# Calculated longitudinal speed of sound, elastic constant C13, minimum optical phonon frequency and elastic constant C11 of crystals of three elements

For 8 crystals of three elements, the longitudinal speed of sound, elastic constant C13, minimum optical phonon frequency and elastic constant C11 were calculated with MACE-MPA-0. The calculations were performed with MACE, and the results are collected in the table.

```
crystal             longitudinal speed of sound (km/s)  C13 (GPa)  min. optical phonon at Γ (cm⁻¹)  C11 (GPa)
GaIn4Sb5 (I-4m2)                                 3.513         35                               37      73.16
Al8P7N (R3m)                                     7.793         59                               48     141.77
Hf2VRu (P4/mmm)                                  4.379         92                               74     254.29
Ce2CuO4 (I4/mmm)                                 5.457         73                               67     245.45
ZnCd2S3 (P3m1)                                   4.209         36                               36      82.94
Co2NiCu (P-6m2)                                  5.733         96                               86     317.12
Hf3AlC2 (P6_3/mmc)                               5.595         96                               40     348.19
In5Cu6Ag (P3m1)                                  2.932         56                               12      67.31
```

Where the elastic constant C13 is higher, the elastic constant C11 is mostly higher too. One deviation from the trend is found when In5Cu6Ag is compared with GaIn4Sb5: with a higher elastic constant C13 (56 GPa against 35 GPa), In5Cu6Ag nevertheless has an elastic constant C11 that is lower (67.31 GPa against 73.16 GPa). With 348.19 GPa, Hf3AlC2 has the highest elastic constant C11 of all crystals in the table, whereas the elastic constant C11 of In5Cu6Ag is lowest, at 67.31 GPa.